**A table of point defects in crystals that contain manganese: density of states near the Fermi level, maximum atomic spin moment and defect formation energy**

What follows is a set of 12 point defects in crystals that contain manganese, with the density of states near the Fermi level, maximum atomic spin moment and defect formation energy of each worked out by calculation with PBEsol in GPAW.

| crystal | crystal structure | defect | DOS within 0.4 eV of the Fermi level (states/eV per atom) | max. spin moment of an atom (μB) | defect formation energy (eV) |
|---|---|---|---|---|---|
| MnAu | CsCl type | Mn-on-Au antisite, cell of 32 atoms | 0.679 | 3.67 | 1.184 |
| CaMg14Mn | Amm2 | C interstitial, cell of 33 atoms | 0.503 | 3.62 | 0.549 |
| LiMnAs | P4/nmm | As-on-Mn antisite, cell of 24 atoms | 0.316 | 3.32 | 1.618 |
| MnAlCu2 | Heusler | Cu vacancy, cell of 31 atoms | 0.388 | 3.25 | 0.956 |
| MnGaCo2 | Heusler | Co-on-Ga antisite, cell of 32 atoms | 0.724 | 2.62 | 1.446 |
| SrMn2P2 | P-3m1 | P vacancy, cell of 29 atoms | 0.774 | 2.54 | 4.197 |
| MnGa2Co | I4/mmm | Ga-on-Mn antisite, cell of 32 atoms | 0.646 | 2.50 | 0.697 |
| Mg2MnB6 | C2/m | Mg vacancy, cell of 26 atoms | 0.358 | 2.02 | 2.220 |
| CaMnSi | P4/nmm | Ca vacancy, cell of 23 atoms | 0.773 | 1.94 | 2.603 |
| MnS2 | Pa-3 | S vacancy, cell of 23 atoms | 0.778 | 1.54 | 2.475 |
| Na2Mn2CS | P4mm | C-on-S antisite, cell of 24 atoms | 0.640 | 1.42 | 1.983 |
| MnGa4 | Im-3m | C interstitial, cell of 31 atoms | 0.347 | 0.92 | 2.741 |

No crystal in the table has a maximum atomic spin moment above that of the Mn-on-Au antisite in MnAu, which comes to 3.67 μB, and none falls below that of the C interstitial in MnGa4, at 0.92 μB. The defect formation energy and the maximum atomic spin moment pull in opposite directions for most of these crystals, a higher defect formation energy generally coming with a smaller maximum atomic spin moment. One pair that breaks the pattern is the P vacancy in SrMn2P2 and the C-on-S antisite in Na2Mn2CS. Although the P vacancy in SrMn2P2 has a higher defect formation energy (4.197 eV, compared with 1.983 eV for the C-on-S antisite in Na2Mn2CS), its maximum atomic spin moment is larger (2.54 μB, compared with 1.42 μB). A further exception comes from the As-on-Mn antisite in LiMnAs and the Ga-on-Mn antisite in MnGa2Co. The defect formation energy of the As-on-Mn antisite in LiMnAs is higher, 1.618 eV compared with 0.697 eV, but its maximum atomic spin moment of 3.32 μB is larger than the 2.50 μB found for the Ga-on-Mn antisite in MnGa2Co.